# Results for crystals of space group P4/mmm: Fermi velocity and density of states near the Fermi level

The following 9 crystals of space group P4/mmm were calculated with PBE+D3(BJ) in GPAW. The table gives their Fermi velocity and density of states near the Fermi level. Geometries come from a prior relaxation with PBEsol. The column for mean atomic mass is derived from the formula of each crystal and involves no calculation.

```
crystal  mean Fermi velocity (×10⁵ m/s)  mean atomic mass (u)  DOS within 0.2 eV of the Fermi level (states/eV per atom)
AuBi3                             10.86                 206.0                                                       0.47
HgPbTe2                            5.80                 165.7                                                       0.36
HgPbSe2                            6.90                 141.4                                                       0.25
CuAu                              11.06                 130.3                                                       0.30
HgPbS2                             7.20                 118.0                                                       0.22
CdHgS2                             5.21                  94.3                                                       0.25
ZnHgS2                             6.54                  82.5                                                       0.26
MgHgS2                             5.68                  72.3                                                       0.21
BeHgS2                             6.83                  68.4                                                       0.25
```

The density of states near the Fermi level ranges from 0.21 states/eV per atom for MgHgS2 to 0.47 states/eV per atom for AuBi3. Ranked by mean atomic mass, the crystals largely follow the same ranking in density of states near the Fermi level, but the match is not exact. The tendency does not hold for HgPbSe2 and ZnHgS2. Although HgPbSe2 has a higher mean atomic mass (141.4 u against 82.5 u), its density of states near the Fermi level is lower (0.25 states/eV per atom against 0.26 states/eV per atom). A further case concerns HgPbS2 and BeHgS2. Here HgPbS2 has the higher mean atomic mass, 118.0 u against 68.4 u for BeHgS2, and its density of states near the Fermi level (0.22 states/eV per atom) is still lower than that of BeHgS2 (0.25 states/eV per atom). Averaged over the 5 crystals that contain sulfur, the density of states near the Fermi level is 0.24 states/eV per atom. For the rest of the table the mean is 0.34 states/eV per atom. For HgPbS2 0.22 states/eV per atom, HgPbSe2 0.25 states/eV per atom, HgPbTe2 0.36 states/eV per atom, where only one element changes down a group, each step gives a larger value of density of states near the Fermi level.